### Summary of maximum gap near the Fermi level and maximum atomic spin moment across point defects in crystals that contain sulfur

The table below gives the maximum gap near the Fermi level and maximum atomic spin moment of 10 point defects in crystals that contain sulfur, all calculated with r2SCAN+D3(BJ) in GPAW 26.7.0.

```json
[
  {"crystal": "Ga2In2Se3S", "crystal structure": "P3m1", "defect": "Mn-doped, cell of 32 atoms", "max. gap near the Fermi level (eV)": 0.8, "max. spin moment of an atom (μB)": 4.041},
  {"crystal": "SiS2", "crystal structure": "Ibam", "defect": "V-doped, cell of 36 atoms", "max. gap near the Fermi level (eV)": 1.0, "max. spin moment of an atom (μB)": 1.027},
  {"crystal": "Hf3TiS8", "crystal structure": "P2/m", "defect": "S vacancy (site 2 of 3), cell of 23 atoms", "max. gap near the Fermi level (eV)": 1.3, "max. spin moment of an atom (μB)": 0.815},
  {"crystal": "PtSnSe2S2", "crystal structure": "P2/m", "defect": "Nb-doped, cell of 24 atoms", "max. gap near the Fermi level (eV)": 0.3, "max. spin moment of an atom (μB)": 0.620},
  {"crystal": "SbSI", "crystal structure": "Pnma", "defect": "Te-doped, cell of 24 atoms", "max. gap near the Fermi level (eV)": 1.1, "max. spin moment of an atom (μB)": 0.343},
  {"crystal": "BiSBr", "crystal structure": "Pnma", "defect": "Cd-doped, cell of 24 atoms", "max. gap near the Fermi level (eV)": 1.8, "max. spin moment of an atom (μB)": 0.330},
  {"crystal": "SnS2", "crystal structure": "CdI2 type", "defect": "B-doped, cell of 27 atoms", "max. gap near the Fermi level (eV)": 1.2, "max. spin moment of an atom (μB)": 0.189},
  {"crystal": "GaS", "crystal structure": "P6_3/mmc", "defect": "As-doped, cell of 32 atoms", "max. gap near the Fermi level (eV)": 1.3, "max. spin moment of an atom (μB)": 0.167},
  {"crystal": "NbGaSe2S2", "crystal structure": "Pm", "defect": "Ga vacancy, cell of 23 atoms", "max. gap near the Fermi level (eV)": 0.3, "max. spin moment of an atom (μB)": 0.157},
  {"crystal": "W2SeS3", "crystal structure": "P3m1", "defect": "Sb-doped, cell of 36 atoms", "max. gap near the Fermi level (eV)": 0.8, "max. spin moment of an atom (μB)": 0.116}
]
```

The mean maximum gap near the Fermi level is 0.6 eV for the 4 crystals that contain selenium and 1.3 eV for all the others. The maximum atomic spin moment does not follow the maximum gap near the Fermi level in any clear way in this set.